# Crystals of space group F-43m that contain fluorine: band gap and lattice parameter a

I calculated the band gap and lattice parameter a of 8 crystals of space group F-43m that contain fluorine with PBEsol, running Quantum ESPRESSO, and set out the values in the table below.

| crystal | band gap (eV) | a (Å) |
|---|---|---|
| InBSF4 | 0.000 | 7.040 |
| InBTeF4 | 0.000 | 7.506 |
| InBSeF4 | 0.000 | 7.206 |
| CsKNiF6 | 1.740 | 8.551 |
| CsRbInAgF6 | 1.751 | 8.956 |
| TlAgGeF6 | 2.906 | 8.465 |
| NaTlGeF6 | 5.124 | 8.299 |
| CsRbNaScF6 | 7.125 | 8.696 |

Looking down the table, I see that the crystals with a larger band gap mostly show a larger lattice parameter a too. A counterexample: NaTlGeF6 (band gap 5.124 eV, lattice parameter an 8.299 Å) and CsKNiF6 (band gap 1.740 eV, lattice parameter an 8.551 Å). The band gap of NaTlGeF6 is larger, yet its lattice parameter a is smaller. Among the crystals that contain indium, of which there are 4, the band gap averages 0.438 eV, while among the rest it averages 4.224 eV.